The mean nearest-neighbour distance, maximum zone-centre phonon frequency without LO shift and minimum optical phonon frequency given here for 17 crystals of space group P4/mmm are computed values. They come from SevenNet-l3i5 calculations carried out with SevenNet.

| crystal | mean nearest-neighbour distance (Å) | max. phonon at Γ, no LO shift (cm⁻¹) | min. optical phonon at Γ (cm⁻¹) |
|---|---|---|---|
| Mg3BN3 | 1.770 | 1774 | 142.19 |
| ZrHfN2 | 2.286 | 513 | 140.23 |
| ZnPt | 2.698 | 184 | 135.98 |
| Na4H3F | 2.375 | 940 | 92.72 |
| FeNiIr2 | 2.550 | 345 | 84.50 |
| LaScIn6 | 3.218 | 130 | 47.03 |
| KNaTa2S6 | 2.615 | 416 | -74.27 |
| Ba3ZnP2O | 2.489 | 396 | -117.90 |
| NbMoCN | 2.182 | 521 | -131.38 |
| SrCaNb2O6 | 2.202 | 666 | -140.02 |
| NbGaCd2O6 | 2.091 | 756 | -148.62 |
| Ca2RuSnO6 | 2.144 | 783 | -149.40 |
| TiSn3O6 | 2.144 | 737 | -219.57 |
| ScNbPb2O6 | 2.170 | 713 | -223.20 |
| La2ZnSiO6 | 2.006 | 870 | -273.03 |
| La2MgSiO6 | 2.000 | 887 | -282.07 |
| MgGaHC | 2.196 | 630 | -624.42 |

The mean nearest-neighbour distance of LaScIn6 is the largest in this set, at 3.218 Å. At the other end, Mg3BN3 has a mean nearest-neighbour distance of 1.770 Å. In this table, the mean nearest-neighbour distance mostly falls as the maximum zone-centre phonon frequency without LO shift rises. A few crystals may depart from this. Compare Na4H3F with TiSn3O6. The maximum zone-centre phonon frequency without LO shift is 940 cm⁻¹ for Na4H3F and 737 cm⁻¹ for TiSn3O6. The mean nearest-neighbour distance, however, is 2.375 Å for Na4H3F and 2.144 Å for TiSn3O6, so that of Na4H3F is larger.

A negative entry among the phonon frequencies marks an imaginary mode. Such a mode means that this form of the structure is not stable.